Mean nearest-neighbour distance, formation energy, density of states near the Fermi level and density computed for a set of crystals that contain calcium

This table records the mean nearest-neighbour distance, formation energy, density of states near the Fermi level and density obtained for 11 crystals that contain calcium. All values were calculated with PBE in VASP.

| crystal | structure | mean nearest-neighbour distance (Å) | formation energy (eV/atom) | DOS within 0.2 eV of the Fermi level (states/eV per atom) | density (g/cm³) |
|---|---|---|---|---|---|
| CaSi | Cmcm | 2.7680 | -0.54 | 0.5 | 2.38 |
| Sr3Ca | Cu3Au type | 4.1741 | 0.01 | 1.2 | 2.45 |
| CaTiPN | R3m | 2.3379 | -1.11 | 0.2 | 3.66 |
| Ca2TiMoO6 | I4/m | 2.0773 | -2.75 | 0.4 | 4.50 |
| CaY6Ag | P-6m2 | 3.4773 | 0.11 | 1.9 | 4.57 |
| CaGa2 | P6_3/mmc | 2.7902 | -0.52 | 0.1 | 4.60 |
| CaGa2Sb2 | R-3m | 2.7386 | -0.44 | 0.1 | 4.88 |
| Ca2TiTaO6 | P4/mmm | 2.1119 | -2.99 | 0.2 | 5.39 |
| BaCaNb2O6 | P4/mmm | 2.1883 | -2.81 | 0.3 | 5.64 |
| Ca2AlAuO4 | P4/mmm | 2.1757 | -1.86 | 0.2 | 5.73 |
| Ca2MgPdPt | Imm2 | 2.8411 | -0.77 | 0.4 | 5.92 |

A higher formation energy generally went together with a larger mean nearest-neighbour distance. Against this tendency, the mean nearest-neighbour distance of CaGa2Sb2 (2.7386 Å) was smaller than that of Ca2MgPdPt (2.8411 Å), even though its formation energy was higher (-0.44 eV/atom against -0.77 eV/atom). The 4 crystals that contain oxygen had a mean formation energy of -2.60 eV/atom, the others one of -0.47 eV/atom.

Calculations of this kind did not show whether all of these crystals can be made, and some exist only on paper.